For 10 crystals that contain manganese we have calculated the volume per atom and band gap on the k-point mesh with PBE+U, using VASP, and the results are collected in the following table. Gaps under 0.1 eV are given as zero.

| crystal | structure | volume per atom (Å³) | gap on the k-point mesh (eV) |
|---|---|---|---|
| Rb2KMn3F9 | P6_3/mmc | 16.5 | 3.9 |
| K4MnZn3F12 | R-3m | 15.4 | 3.1 |
| Ba2MnO3F | P4/nmm | 16.2 | 0.0 |
| Ba2Mn2CoF10 | C2/m | 14.9 | 3.2 |
| LiMn2CoO6 | C2/m | 10.4 | 1.7 |
| Ba2MnCoO5 | Ima2 | 14.8 | 0.5 |
| Li6V2MnF18 | P1 | 11.2 | 1.6 |
| Sr4Mn2O7 | Cmce | 14.7 | 2.2 |
| K3LuMn2O7 | P6_3/mmc | 17.7 | 0.0 |
| Ti3Mn2Pb5O15 | Pmm2 | 13.5 | 0.0 |

For the crystals at hand, the volume per atom does not follow the band gap on the k-point mesh in any recognisable way.